**Worked example: mean nearest-neighbour distance, work function, surface energy and density of states near the Fermi level of films with (100) faces that contain antimony**

Here are 8 films with (100) faces that contain antimony together with their mean nearest-neighbour distance, work function, surface energy and density of states near the Fermi level. These values are calculated, not measured: the method is PBE, and the program is VASP.

| crystal | crystal structure | film | mean nearest-neighbour distance (Å) | work function (eV) | surface energy (J/m²) | DOS within 0.2 eV of the Fermi level (states/eV per atom) |
|---|---|---|---|---|---|---|
| La4BiSb(100) | I4mm | 4.7 Å | 3.25 | 2.8 | 0.8 | 2.043 |
| Ba4BiSb(100) | I4mm | 10.7 Å | 3.55 | 2.2 | 0.3 | 0.657 |
| LaPd2Sb2(100) | P4/nmm | 9.4 Å | 2.75 | 4.1 | 0.7 | 0.564 |
| SnSb(100) | I-4m2 | 15.1 Å | 3.08 | 4.2 | 0.3 | 0.513 |
| PdBiSb(100) | P-1 | 8.0 Å | 2.73 | 4.5 | 0.6 | 0.510 |
| CoSbO4(100) | I-4m2 | 7.8 Å | 1.92 | 5.6 | 0.8 | 0.394 |
| BaCuSbF(100) | P4/nmm | 4.5 Å | 2.57 | 3.8 | 0.4 | 0.353 |
| NiSb2(100) | Pnnm | 10.4 Å | 2.50 | 4.4 | 1.0 | 0.352 |

The density of states near the Fermi level ranges from 0.352 states/eV per atom for NiSb2(100) up to 2.043 states/eV per atom for La4BiSb(100). Now compare mean nearest-neighbour distance with density of states near the Fermi level. On the whole, the crystals with a larger mean nearest-neighbour distance are also the ones whose density of states near the Fermi level is higher. An exception appears with Ba4BiSb(100) and La4BiSb(100). Although Ba4BiSb(100) has the larger mean nearest-neighbour distance (3.55 Å against 3.25 Å), its density of states near the Fermi level of 0.657 states/eV per atom is lower than the 2.043 states/eV per atom of La4BiSb(100).